This table contains calculated minimum optical phonon frequency, bulk modulus, maximum zone-centre phonon frequency without LO shift and Young's modulus for 13 crystals that contain nickel. Method: PET-OMat-S. Code: UPET.

| crystal | structure | min. optical phonon at Γ (cm⁻¹) | bulk modulus (GPa) | max. phonon at Γ, no LO shift (cm⁻¹) | Young's modulus (GPa) |
|---|---|---|---|---|---|
| NiRu5 | Pmn2_1 | 84.0 | 279.1 | 260 | 382.1 |
| FeNiP | Pm | 93.7 | 199.6 | 442 | 208.4 |
| CoNi2Pt | Cmmm | 99.2 | 198.9 | 267 | 248.9 |
| V3Ga2Ni3N2 | P-4m2 | 73.4 | 189.2 | 609 | 197.2 |
| Co2NiPd | P2_1/m | 98.5 | 183.3 | 277 | 216.9 |
| Mg2Co3Ni3C2 | P4mm | 111.5 | 181.3 | 698 | 216.3 |
| Co4Ni2Ru | Cm | 123.3 | 177.2 | 259 | 244.9 |
| Fe3CoNi2 | Pmmm | 80.1 | 157.4 | 286 | 166.2 |
| CaZrNi6B | P4mm | 106.0 | 147.3 | 483 | 114.8 |
| Hf2NiPtSn2 | R3m | 87.7 | 131.2 | 218 | 178.4 |
| MnFe3Ni2Pt2 | Pmmm | 90.3 | 126.4 | 259 | 187.8 |
| La2Ni5Cu5 | Amm2 | 74.3 | 115.6 | 291 | 128.0 |
| Mg2Ni | I4/mcm | 57.1 | 60.8 | 281 | 74.3 |

Crystals with a higher bulk modulus tend to have a higher Young's modulus. An exception is FeNiP: its bulk modulus is higher than that of Co4Ni2Ru (199.6 GPa against 177.2 GPa), yet its Young's modulus is lower (208.4 GPa against 244.9 GPa). Comparison of V3Ga2Ni3N2 with Mg2Co3Ni3C2 gives a further exception. For bulk modulus, V3Ga2Ni3N2 gives 189.2 GPa and Mg2Co3Ni3C2 gives 181.3 GPa, so V3Ga2Ni3N2 has the higher bulk modulus. For Young's modulus, V3Ga2Ni3N2 gives 197.2 GPa and Mg2Co3Ni3C2 gives 216.3 GPa, so the Young's modulus of V3Ga2Ni3N2 is lower. Of the crystals listed, NiRu5 has the highest bulk modulus (279.1 GPa) and Mg2Ni the lowest (60.8 GPa).